Results for crystals of space group C2 that contain selenium: Young's modulus, longitudinal speed of sound, Poisson's ratio and transverse speed of sound

The following table summarises Young's modulus, longitudinal speed of sound, Poisson's ratio and transverse speed of sound for 16 crystals of space group C2 that contain selenium. The values were computed in SevenNet 0.13.0 at the SevenNet-l3i5 level.

| crystal | Young's modulus (GPa) | longitudinal speed of sound (km/s) | Poisson's ratio | transverse speed of sound (km/s) |
|---|---|---|---|---|
| Sc4SeS2O3 | 88.63 | 6.18 | 0.35 | 3.0 |
| Sc4Se2SO3 | 75.49 | 5.73 | 0.37 | 2.6 |
| In2Cu2SeS3 | 54.79 | 4.26 | 0.35 | 2.0 |
| In4SeS5 | 47.68 | 4.29 | 0.38 | 1.9 |
| MgGa2Se2S2 | 47.10 | 4.00 | 0.28 | 2.2 |
| HfSn3Se2S6 | 45.90 | 3.42 | 0.27 | 1.9 |
| Ga2NiSe2S2 | 45.39 | 3.70 | 0.30 | 2.0 |
| PtSn3Se2S6 | 45.34 | 3.35 | 0.28 | 1.9 |
| VSn3Se2S6 | 42.90 | 3.59 | 0.29 | 2.0 |
| AlGa3Ag4Se8 | 42.09 | 3.67 | 0.36 | 1.7 |
| MgZnHg2Se4 | 41.15 | 3.30 | 0.35 | 1.6 |
| AlInHgTe2Se2 | 34.08 | 2.78 | 0.28 | 1.5 |
| Si4Se7S | 32.25 | 3.18 | 0.21 | 1.9 |
| In2CdTe2Se2 | 30.04 | 2.67 | 0.27 | 1.5 |
| Mg2Se3C2O3 | 22.48 | 3.58 | 0.36 | 1.7 |
| Sn4Se7S | 14.22 | 2.13 | 0.31 | 1.1 |

The highest Young's modulus in the table is found for Sc4SeS2O3 (88.63 GPa), the lowest for Sn4Se7S (14.22 GPa). On the whole, the Young's modulus is higher where the longitudinal speed of sound is higher, although the tendency is not strict. An exception is seen for AlGa3Ag4Se8 and HfSn3Se2S6: AlGa3Ag4Se8 has the higher longitudinal speed of sound of the two (3.67 km/s against 3.42 km/s), yet its Young's modulus is lower (42.09 GPa against 45.90 GPa).

Some of the crystals considered exist only on paper. Calculations of this kind do not settle whether all of them can be made.